### Computed density of states near the Fermi level, work function and surface energy of films with (100) faces

The data cover 10 films with (100) faces. Their density of states near the Fermi level, work function and surface energy were computed in VASP at the LDA level.

\begin{tabular}{lrrrrr}
\hline
crystal & crystal structure & film & DOS within 0.2 eV of the Fermi level (states/eV per atom) & work function (eV) & surface energy (J/m²) \\
\hline
CuH2(100) & rutile & 6.3 Å & 0.12 & 5.4 & 0.25 \\
NiAs2(100) & Pnnm & 11.7 Å & 0.32 & 5.0 & 1.60 \\
Ni2SiGe(100) & P2\_1 & 4.5 Å & 0.41 & 4.8 & 0.95 \\
NiIr2Si6(100) & Immm & 3.9 Å & 0.54 & 5.0 & 1.67 \\
CoHgPd2O4(100) & C2/m & 17.7 Å & 0.66 & 4.5 & 2.08 \\
ZrHfC(100) & Pmn2\_1 & 8.3 Å & 0.67 & 3.4 & 2.77 \\
W3Mo2(100) & C2/m & 19.2 Å & 0.67 & 4.6 & 3.82 \\
VO2(100) & rutile & 6.8 Å & 0.85 & 5.9 & 1.09 \\
Hf2Ta3(100) & C2/m & 20.7 Å & 1.26 & 3.6 & 2.14 \\
TaW(100) & Cmmm & 6.4 Å & 1.57 & 4.3 & 4.03 \\
\hline
\end{tabular}

Crystals with a higher surface energy mostly have a smaller work function. This is a tendency, and exceptions occur. Against the trend, the work function of W3Mo2(100) is larger than that of Hf2Ta3(100), at 4.6 eV against 3.6 eV. This holds although the surface energy of W3Mo2(100) is higher, at 3.82 J/m² against 2.14 J/m². Another exception is the pair of TaW(100) and ZrHfC(100). TaW(100) has the higher surface energy, with 4.03 J/m² against 2.77 J/m². Yet the work function of TaW(100) is larger, with 4.3 eV against 3.4 eV. Among these crystals, the work function is largest for VO2(100) (5.9 eV). It is smallest for ZrHfC(100) (3.4 eV).